Niobium vacancies: density of states near the Fermi level and maximum atomic spin moment

For 6 niobium vacancies we calculated the density of states near the Fermi level and maximum atomic spin moment with PBEsol in VASP 6.6.1, and the results are gathered in the table below.

| crystal | crystal structure | defect | DOS within 0.4 eV of the Fermi level (states/eV per atom) | max. spin moment of an atom (μB) |
|---|---|---|---|---|
| Nb2VWO8 | Cmm2 | Nb vacancy (site 2 of 2), cell of 23 atoms | 0.25 | 1.412 |
| Nb3CrS6 | P6_322 | Nb vacancy (site 1 of 2), cell of 39 atoms | 0.27 | 2.648 |
| NbVO4 | P2_1/c | Nb vacancy, cell of 35 atoms | 0.36 | 1.523 |
| NbVC2 | P-6m2 | Nb vacancy, cell of 35 atoms | 0.68 | 0.007 |
| NbCo3 | Cu3Au type | Nb vacancy, cell of 31 atoms | 1.08 | 1.028 |
| TaNbMn4 | F-43m | Nb vacancy, cell of 23 atoms | 1.39 | 0.001 |

Crystals with a larger maximum atomic spin moment mostly have a lower density of states near the Fermi level, although the trend is not strict. The tendency does not hold for the Nb vacancy in Nb3CrS6 and the Nb vacancy in Nb2VWO8. Although the maximum atomic spin moment of the Nb vacancy in Nb3CrS6 is larger (2.648 μB against 1.412 μB), its density of states near the Fermi level is higher than that of the Nb vacancy in Nb2VWO8 (0.27 states/eV per atom against 0.25 states/eV per atom). The highest density of states near the Fermi level in the table belongs to the Nb vacancy in TaNbMn4 (1.39 states/eV per atom), and the lowest to the Nb vacancy in Nb2VWO8 (0.25 states/eV per atom).